**Table of net spin moment per atom and density of states near the Fermi level for films with (110) faces**

Using FLEUR MaX-R8.1, I obtained the net spin moment per atom and density of states near the Fermi level of 8 films with (110) faces at the PW91 level. These calculated values are listed in the table. I took the crystal structures from earlier relaxations performed with PBE.

| crystal | crystal structure | film | net moment per atom (μB) | DOS within 0.2 eV of the Fermi level (states/eV per atom) |
|---|---|---|---|---|
| MnNi(110) | P4/mmm | 12.5 Å | 2.2 | 0.6 |
| Mn2Fe3Ni5(110) | – | 9 Å, Mn at the surface | 1.9 | 0.8 |
| FeNi(110) | – | 9 Å, Fe at the surface | 1.7 | 0.9 |
| Fe3Si(110) | Fm-3m | 7.9 Å | 1.5 | 0.9 |
| MnZnPd2(110) | Pmmm | 9.0 Å | 1.1 | 0.4 |
| MnInNi2(110) | Heusler | 6.4 Å | 1.1 | 0.7 |
| AlFeRh2(110) | – | 8 Å, Fe at the surface | 1.0 | 0.7 |
| Al2Fe3Ni5(110) | – | 9 Å, Al at the surface | 0.9 | 0.8 |

Of the crystals in the table, MnNi(110) has the largest net spin moment per atom, 2.2 μB, and Al2Fe3Ni5(110) has the smallest, 0.9 μB. The densities of states near the Fermi level and net spin moments per atom in the table do not vary together in any evident manner.